## Films that contain nickel and their calculated work function and density of states near the Fermi level

The entries in the table are the work function and density of states near the Fermi level of 10 films that contain nickel, computed with LDA in GPAW.

| crystal | crystal structure | film | work function (eV) | DOS within 0.2 eV of the Fermi level (states/eV per atom) |
|---|---|---|---|---|
| NiO(110) | – | 9 Å, Ni at the surface | 5.2 | 0.8 |
| ZnGaNiBi(11-20) | P3m1 | 4.1 Å | 4.5 | 0.7 |
| AlNi3Ge2(100) | – | 8 Å, Al at the surface | 4.4 | 0.5 |
| Ni3SiGe2(100) | – | 8 Å, Si at the surface | 5.0 | 0.5 |
| Ni4PtSi2Ge(100) | – | 9 Å, Pt at the surface | 5.3 | 0.5 |
| CoNiSiGe(010) | Pmc2_1 | 5.7 Å | 4.7 | 0.4 |
| NiSi2(111) | fluorite | 6.2 Å | 4.7 | 0.4 |
| NiSi(100) | – | 10 Å, Si at the surface | 5.0 | 0.4 |
| NiPt2IrSi4(100) | – | 7 Å, Ni at the surface | 5.0 | 0.4 |
| Co2NiSi6(001) | Immm | 22.5 Å | 5.2 | 0.3 |

The largest work function in the table belongs to Ni4PtSi2Ge(100) (5.3 eV), the smallest to AlNi3Ge2(100) (4.4 eV). The work function does not follow the density of states near the Fermi level in any recognisable way here. Among the entries, 7 crystals contain silicon. Their work function averages 5.0 eV, while the others average 4.7 eV.